The table lists the volume per atom and density of 7 crystals of space group Ima2, as calculated with SevenNet-0+D3(BJ) in SevenNet 0.13.0.

| crystal | volume per atom (Å³) | density (g/cm³) |
|---|---|---|
| Ba2In2O5 | 17.379 | 6.203 |
| BeBrCl | 24.777 | 2.778 |
| Na3AlSiSe | 23.994 | 2.342 |
| Al2SbP | 23.990 | 3.577 |
| In2Pb2O5 | 16.358 | 8.167 |
| Na3AlGeSe | 24.223 | 2.828 |
| Sr2In2O5 | 15.820 | 5.655 |

Crystals with a higher density tend to have a smaller volume per atom. This tendency is not followed by Ba2In2O5 and Sr2In2O5. Although Ba2In2O5 has the higher density (6.203 g/cm³, compared with 5.655 g/cm³ for Sr2In2O5), its volume per atom of 17.379 Å³ is larger than the 15.820 Å³ of Sr2In2O5. A larger volume per atom is found for Ba2In2O5 than for Sr2In2O5, yet Ba2In2O5 is the denser. Density equals the mean atomic mass divided by the volume per atom, and the mean atomic mass of Ba2In2O5, 64.92 u, is sufficiently higher than that of Sr2In2O5, 53.88 u, to explain this. Averaged over the 3 crystals that contain indium, the density is 6.675 g/cm³, while the remaining crystals average 2.881 g/cm³.